**Table of formation energy and minimum direct gap: crystals of space group C2/m**

This table holds calculated formation energy and minimum direct gap for 10 crystals of space group C2/m. The calculations were done in VASP at the PBEsol level.

```
crystal    formation energy (eV/atom)  minimum direct gap (eV)
ZrHf2SnO8                       -3.06                    2.457
Ba2LaSbO6                       -2.72                    4.000
Li2Nb4O11                       -2.63                    2.681
AlWO4                           -2.58                    1.118
CaZnO2                          -2.20                    2.900
SiGe3O8                         -2.03                    2.238
AlGaCu2O4                       -1.77                    1.559
Sc6AlInN8                       -1.66                    0.491
YAl6GaN8                        -1.15                    2.750
Cs2SiS4                         -1.03                    2.638
```

For this set of crystals, the formation energy and the minimum direct gap appear to vary independently of each other.

Calculations of this kind do not show whether all of these crystals can be made, and some of them exist only on paper.